With VASP 6.6.1, the volume per atom, formation energy and net spin moment per atom were computed at the PBE level for 10 crystals that contain iron, which are collected in the following table.

| crystal | volume per atom (Å³) | formation energy (eV/atom) | net moment per atom (μB) |
|---|---|---|---|
| CaFe2Ni3As3 (Cmcm) | 14.87 | -0.41 | 0.0 |
| Sc2In9Fe3 (Ama2) | 20.66 | 0.01 | 0.0 |
| CrAl12Fe (Amm2) | 15.44 | -0.15 | 0.0 |
| Ga2FeF9 (P-3m1) | 14.31 | -2.42 | 0.4 |
| Fe3NiP2 (Pmc2_1) | 11.03 | -0.49 | 0.6 |
| LaFe9Si4 (I4/mcm) | 12.70 | -0.39 | 0.8 |
| FeRhSi (Pnma) | 12.56 | -0.49 | 0.8 |
| YV2Fe5Co5 (Imm2) | 12.58 | -0.09 | 1.0 |
| SrFe3NiB (P6/mmm) | 13.85 | 0.06 | 1.1 |
| Fe5Co8C4 (Cmmm) | 9.72 | 0.21 | 1.3 |

The volume per atom and the net spin moment per atom largely run in opposite directions: the larger the net spin moment per atom, the smaller the volume per atom in most cases. Against this tendency, the volume per atom of SrFe3NiB (13.85 Å³) is larger than that of Fe3NiP2 (11.03 Å³), even though the net spin moment per atom of SrFe3NiB (1.1 μB) is larger than that of Fe3NiP2 (0.6 μB).